For 12 silver-doped crystals that contain cobalt, the table gives distance to the site's neighbours, change in volume per atom and substitution energy. The values come from PET-OMat-S calculations run in UPET.

```
crystal,crystal structure,defect,mean distance to neighbours (Å),change in volume (%),substitution energy (eV)
CoNiSi4,R-3m,"Ag-doped, cell of 24 atoms",2.503,4.62,3.44
Co3NiSi8,Pm-3m,"Ag-doped, cell of 48 atoms",2.507,2.01,2.84
CoNi2S4,I4_1/amd,"Ag-doped, cell of 28 atoms",2.410,4.61,1.14
Ti2CoAuGe2,Pmn2_1,"Ag-doped, cell of 24 atoms",2.815,-0.06,0.54
CoSi2,fluorite,"Ag-doped, cell of 24 atoms",2.515,4.13,2.72
AlCoCu,half-Heusler,"Ag-doped, cell of 24 atoms",2.551,2.56,0.85
CoNi2RuSi8,Cmmm,"Ag-doped, cell of 24 atoms",2.536,3.47,2.68
CoNi3Si8,Pm-3m,"Ag-doped, cell of 24 atoms",2.504,4.18,3.19
Co,fcc,"Ag-doped, cell of 27 atoms",2.579,2.33,1.36
FeCo,CsCl type,"Ag-doped, cell of 32 atoms",2.573,1.38,1.23
Fe2CoNi2,I4/mmm,"Ag-doped, cell of 25 atoms",2.602,2.67,1.07
CoCuSi4,R-3m,"Ag-doped, cell of 24 atoms",2.534,2.95,1.30
```

Crystals with a larger distance to the site's neighbours mostly have a lower substitution energy. Compare Ag-doped CoSi2 with Ag-doped CoNi2S4. Ag-doped CoSi2 has the larger distance to the site's neighbours, 2.515 Å against 2.410 Å, and still its substitution energy of 2.72 eV is higher than the 1.14 eV of Ag-doped CoNi2S4. Split by whether they contain silicon, the crystals differ in mean substitution energy: 2.69 eV for those 6, 1.03 eV for the others. The energies assume neutral defects and atoms exchanged with the pure elements.